Using SIESTA with optB88-vdW, we computed the densities of states near the Fermi level for a set of 7 crystals of four elements, listed in the table that follows. Before these calculations, all structures had been relaxed with rVV10. One column, the mean atomic mass, is simply worked out from the formula rather than calculated.

```
crystal	structure	DOS within 0.2 eV of the Fermi level (states/eV per atom)	mean atomic mass (u)
GaGe2SbTe5	P3m1	0.32	108.30
CdAg2SnO4	P4mm	0.35	63.86
CdCu2SnO4	P4mm	0.31	52.78
PtMoSeS3	Pm	0.31	77.70
CdAu2SnO4	P4mm	0.25	86.13
MgGe2SnO5	P3m1	0.09	40.92
Mn2SbPSe6	R3	0.35	73.64
```

- Moving down a group does not change the density of states near the Fermi level in one direction here: CdCu2SnO4 0.31 states/eV per atom, CdAg2SnO4 0.35 states/eV per atom, CdAu2SnO4 0.25 states/eV per atom.
- In this table, the density of states near the Fermi level and the mean atomic mass show no clear relation to each other.
- The 4 crystals that contain oxygen have a mean density of states near the Fermi level of 0.25 states/eV per atom, compared with 0.33 states/eV per atom for the rest.

These results don't show which of the crystals can be made in practice, and a few of them exist only on paper.